Calculations with PBEsol in SIESTA gave the density of states near the Fermi level, maximum shift of a host atom and outward shift of the neighbours listed here for 8 point defects in crystals that contain lithium.

```
crystal  crystal structure                                                                        defect  DOS within 0.4 eV of the Fermi level (states/eV per atom)  max. shift of a host atom (Å)  mean outward shift of neighbours (Å)
Li                     bcc                                                  Li vacancy, cell of 53 atoms                                                      0.479                            0.2                                −0.200
Li3Ag                Fm-3m                                                  Ag vacancy, cell of 31 atoms                                                      0.361                            0.2                                −0.061
Li3Au                Fm-3m                            Au-on-Li antisite (next to 8 Li), cell of 32 atoms                                                      0.328                            0.1                                −0.055
Li5Tl2                R-3m                                    Li vacancy (site 2 of 3), cell of 27 atoms                                                      0.370                            0.2                                −0.045
Li3Sb           Cu3Au type                                    Li vacancy (site 2 of 2), cell of 31 atoms                                                      0.404                            0.2                                −0.020
Li2AuGe              F-43m                                           Li-on-Au antisite, cell of 32 atoms                                                      0.250                            0.0                                −0.006
LiZn2Au            Heusler                                           Au-on-Li antisite, cell of 32 atoms                                                      0.257                            0.0                                 0.017
LiInO               P4/mmm  In-on-Li antisite, −1.5% biaxial strain in the (001) plane, cell of 24 atoms                                                      0.154                            0.1                                 0.047
```

For density of states near the Fermi level, the extremes were the Li vacancy in Li at 0.479 states/eV per atom and the In-on-Li antisite in LiInO at 0.154 states/eV per atom. As a tendency, crystals with a larger maximum shift of a host atom also showed a higher density of states near the Fermi level. This did not hold for the In-on-Li antisite in LiInO and the Au-on-Li antisite in LiZn2Au. The In-on-Li antisite in LiInO had a larger maximum shift of a host atom (0.1 Å, against 0.0 Å for the Au-on-Li antisite in LiZn2Au), and yet its density of states near the Fermi level was lower: 0.154 states/eV per atom against 0.257 states/eV per atom.